**Crystals with the cubic perovskite structure compared by density and lattice parameter a**

These 16 crystals with the cubic perovskite structure are listed with their density and lattice parameter a, which we calculated with PBEsol in VASP. The mean atomic mass is not a calculated result. It follows directly from the formula.

| crystal | density (g/cm³) | a (Å) | mean atomic mass (u) |
|---|---|---|---|
| SrCoO3 | 6.00 | 3.78 | 39 |
| BaFeO3 | 6.55 | 3.94 | 48 |
| CaTlH3 | 5.55 | 4.20 | 49 |
| BaCeO3 | 6.13 | 4.45 | 65 |
| CaGeS3 | 3.32 | 4.71 | 42 |
| RbAsS3 | 3.77 | 4.83 | 51 |
| KMgBr3 | 3.44 | 5.27 | 61 |
| KCaCl3 | 2.05 | 5.32 | 37 |
| TlSnCl3 | 4.36 | 5.47 | 86 |
| KSrCl3 | 2.21 | 5.60 | 47 |
| CsPbCl3 | 4.23 | 5.62 | 89 |
| LiSnBr3 | 3.22 | 5.73 | 73 |
| CsSnBr3 | 4.25 | 5.77 | 98 |
| CsPbBr3 | 4.73 | 5.88 | 116 |
| CsSnI3 | 4.54 | 6.14 | 126 |
| NaSrI3 | 3.26 | 6.30 | 98 |

On the whole, the crystals with a larger lattice parameter a are also the ones with a higher mean atomic mass. The trend fails for KCaCl3 and CaTlH3. KCaCl3 leads in lattice parameter a, 5.32 Å to 4.20 Å, and yet its mean atomic mass of 37 u is lower than the 49 u of CaTlH3. The lattice parameter a barely separates KSrCl3 (5.60 Å) from CsPbCl3 (5.62 Å). The mean atomic mass does: 47 u against 89 u.